# Computed values of maximum atomic spin moments for crystals that contain lanthanum

The table lists the maximum atomic spin moments of 8 crystals that contain lanthanum, calculated with PBE in VASP. The mean atomic mass is determined by the formula and requires no calculation.

\begin{tabular}{lrrr}
\hline
crystal & structure & max. spin moment of an atom (μB) & mean atomic mass (u) \\
\hline
La2TiMnO6 & P4/mmm & 2.98 & 47.66 \\
LaMn4C & Amm2 & 2.72 & 61.78 \\
Ca3LaFe8 & P-4m2 & 1.88 & 58.83 \\
LaFe3Sn6 & Pmmn & 1.60 & 101.87 \\
LaCo2SiGe & P4/nmm & 0.38 & 71.50 \\
LaMg2Ni6Cu3 & P6\_3/mmc & 0.00 & 60.86 \\
La12Ni6Pb & Im-3 & 0.00 & 117.17 \\
La3V4Ir4 & I-43m & 0.00 & 126.31 \\
\hline
\end{tabular}

Although their mean atomic mass is almost equal, 61.78 u for LaMn4C and 60.86 u for LaMg2Ni6Cu3, the two differ clearly in maximum atomic spin moment: 2.72 μB against 0.00 μB. The maximum atomic spin moment tends to fall as the mean atomic mass rises across the table. Contrary to this tendency, the maximum atomic spin moment of LaFe3Sn6 (1.60 μB) is larger than that of LaMg2Ni6Cu3 (0.00 μB), even though the mean atomic mass of LaFe3Sn6 (101.87 u) is higher than that of LaMg2Ni6Cu3 (60.86 u).